Here we look at 9 crystals of space group P4/nmm that contain oxygen. For each one, the table gives the density, volume per atom and bulk modulus, calculated with PBE using VASP. Expect the PBE densities to be slightly too low, because the volumes usually come out slightly larger than measured.

```
crystal  density (g/cm³)  volume per atom (Å³)  bulk modulus (GPa)
LaZnSbO              6.5                21.741                59.0
NaLaSO               4.3                20.134                57.4
LaZnPO               5.7                18.313                73.1
LaOF                 5.9                16.339               104.9
MoO3                 4.1                14.746                78.4
WO3                  6.7                14.340               155.6
NbAsO5               4.3                13.571                78.3
ZrSiO                5.6                13.399               172.8
TaAsO5               6.0                13.246               120.6
```

The highest bulk modulus belongs to ZrSiO (172.8 GPa), and the lowest to NaLaSO (57.4 GPa). Crystals with a higher bulk modulus mostly have a smaller volume per atom.

The trend is not followed by LaOF and NbAsO5. The bulk modulus of LaOF is higher (104.9 GPa, against 78.3 GPa for NbAsO5), while the volume per atom of LaOF, at 16.339 Å³, is larger than the 13.571 Å³ of NbAsO5. On average, the bulk modulus is 73.6 GPa for the 4 crystals that contain lanthanum and 121.1 GPa for the remaining ones.